**Calculated effective hole mass, bulk modulus, longitudinal speed of sound and refractive index of crystals that contain nitrogen**

Using VASP at the PBEsol level, the effective hole mass, bulk modulus, longitudinal speed of sound and refractive index were computed for 11 crystals that contain nitrogen, and the table below reports them.

| crystal | structure | hole mass (mₑ) | bulk modulus (GPa) | longitudinal speed of sound (km/s) | long-wavelength refractive index |
|---|---|---|---|---|---|
| BN | zinc blende | 0.52 | 387.05 | 16.1 | 2.152 |
| AlN | NiAs type | 0.66 | 252.27 | 11.2 | 2.300 |
| Sc2AlGaN4 | R3m | 0.64 | 225.09 | 9.1 | 3.033 |
| Zn2AlPN4 | I-4 | 1.14 | 199.12 | 8.4 | 2.282 |
| HfSiGe4N8 | R3m | 0.78 | 234.03 | 7.5 | 2.702 |
| YScGaN3 | P3m1 | 0.61 | 194.87 | 7.2 | 3.133 |
| InAlN2 | I-42d | 0.41 | 166.84 | 7.1 | 2.485 |
| Mg2ZnC3N6 | C2/m | 0.97 | 109.74 | 6.9 | 1.964 |
| LuScIn2N4 | P2/m | 0.40 | 188.61 | 6.2 | 3.018 |
| Mg3Zn3W2N8 | Pm | 1.36 | 143.08 | 6.0 | 2.427 |
| LiCSN | R3m | 1.36 | 15.92 | 4.1 | 1.609 |

Across the table, crystals with a higher bulk modulus mostly have a higher longitudinal speed of sound as well, although the link is not strict. The tendency does not hold for HfSiGe4N8 and Sc2AlGaN4. Here the crystal with the higher bulk modulus is HfSiGe4N8 (234.03 GPa against 225.09 GPa), but the longitudinal speed of sound of HfSiGe4N8 (7.5 km/s) is lower than that of Sc2AlGaN4 (9.1 km/s). Among all entries, BN shows the highest bulk modulus and LiCSN the lowest bulk modulus, with values of 387.05 GPa and 15.92 GPa respectively.